## Nitrogen vacancies in crystals that contain nitrogen: maximum shift of a host atom, density of states near the Fermi level and outward shift of the neighbours

For each of 8 nitrogen vacancies in crystals that contain nitrogen, the table shows the maximum shift of a host atom, density of states near the Fermi level and outward shift of the neighbours. These figures were computed with PBE, using the unnamed plane-wave code.

| crystal | crystal structure | defect | max. shift of a host atom (Å) | DOS within 0.4 eV of the Fermi level (states/eV per atom) | mean outward shift of neighbours (Å) |
|---|---|---|---|---|---|
| WMo3N4 | P-3m1 | N vacancy (next to 3 Mo and 3 W), cell of 31 atoms | 0.07 | 0.426 | 0.0 |
| Zr3Hf2N5 | R-3m | N vacancy (next to 6 Hf), cell of 29 atoms | 0.05 | 0.345 | 0.0 |
| Hf2TiCN2 | I4/mmm | N vacancy, cell of 29 atoms | 0.08 | 0.290 | 0.1 |
| Ti3CN2 | P-3m1 | N vacancy, cell of 23 atoms | 0.07 | 0.374 | 0.1 |
| Zr2CN | P4/mmm | N vacancy (site 2 of 2), cell of 47 atoms | 0.08 | 0.257 | 0.1 |
| Hf5N5O2 | C2/m | N vacancy (site 3 of 3), cell of 35 atoms | 0.17 | 0.123 | 0.1 |
| ZrHf5TiN7 | R3m | N vacancy (site 7 of 7), cell of 41 atoms | 0.13 | 0.340 | 0.1 |
| Ga2AsN | Cm | N vacancy (site 1 of 4), cell of 31 atoms | 0.83 | 0.128 | 0.1 |

The density of states near the Fermi level is highest for the N vacancy in WMo3N4, at 0.426 states/eV per atom, and lowest for the N vacancy in Hf5N5O2, at 0.123 states/eV per atom. The density of states near the Fermi level mostly runs against the maximum shift of a host atom. A larger maximum shift of a host atom usually comes with a lower density of states near the Fermi level. The N vacancy in WMo3N4 and the N vacancy in Zr3Hf2N5 go against this. Although the N vacancy in WMo3N4 has the larger maximum shift of a host atom of the two (0.07 Å and 0.05 Å), its density of states near the Fermi level of 0.426 states/eV per atom is higher than the 0.345 states/eV per atom of the N vacancy in Zr3Hf2N5.